For 8 crystals of two elements, the longitudinal speed of sound and density given below were obtained from PET-OMAD-S calculations performed with UPET. The mean atomic mass is not a calculated quantity but follows directly from the chemical formula.

```
crystal   structure  mean atomic mass (u)  longitudinal speed of sound (km/s)  density (g/cm³)
GaPd          P2_13                    88                                 4.6             10.1
BaBi3    Cu3Au type                   191                                 2.7              9.8
NiSe      rock salt                    69                                 4.8              7.8
BaF2       fluorite                    58                                 4.3              5.0
Sc3In    Cu3Au type                    62                                 4.9              4.7
BN         wurtzite                    12                                15.5              3.5
Rb3As      P6_3/mmc                    83                                 2.3              3.3
Li9Ge4     P6_3/mmc                    27                                 4.8              3.0
```

The data indicate an inverse tendency: where the longitudinal speed of sound is higher, the mean atomic mass is mostly lower. One departure from the trend involves NiSe and BaF2: NiSe has the higher longitudinal speed of sound of the two (4.8 km/s versus 4.3 km/s) but the higher mean atomic mass (69 u versus 58 u). The highest longitudinal speed of sound in the table is that of BN, at 15.5 km/s, whereas Rb3As, at 2.3 km/s, has the lowest.